For this numerical experiment the densities of 7 crystals that contain silicon were calculated with r2SCAN, using VASP 6.6.1, and the results are collected in the following table. The mean atomic mass is included for comparison. It follows from the formula and is not an outcome of the calculations.

| crystal | structure | mean atomic mass (u) | density (g/cm³) |
|---|---|---|---|
| SiO2 | P4_2/nmc | 20.0 | 3.08 |
| Si3Ge | P3m1 | 39.2 | 3.15 |
| SiC | P1 | 20.0 | 3.22 |
| SiGe | R-3m | 50.4 | 3.91 |
| Zr3Si2 | P4/mbm | 66.0 | 5.85 |
| NiSi | CsCl type | 43.4 | 6.57 |
| W3Si | Im-3m | 144.9 | 13.81 |

Of all the crystals listed, W3Si shows the highest density (13.81 g/cm³) and SiO2 the lowest (3.08 g/cm³). Crystals with a higher density tend to have a higher mean atomic mass as well, although the trend is not strict. One pair that departs from this trend is SiC and Si3Ge. Although the density of SiC is higher (3.22 g/cm³ compared with 3.15 g/cm³), its mean atomic mass of 20.0 u is lower than the 39.2 u found for Si3Ge.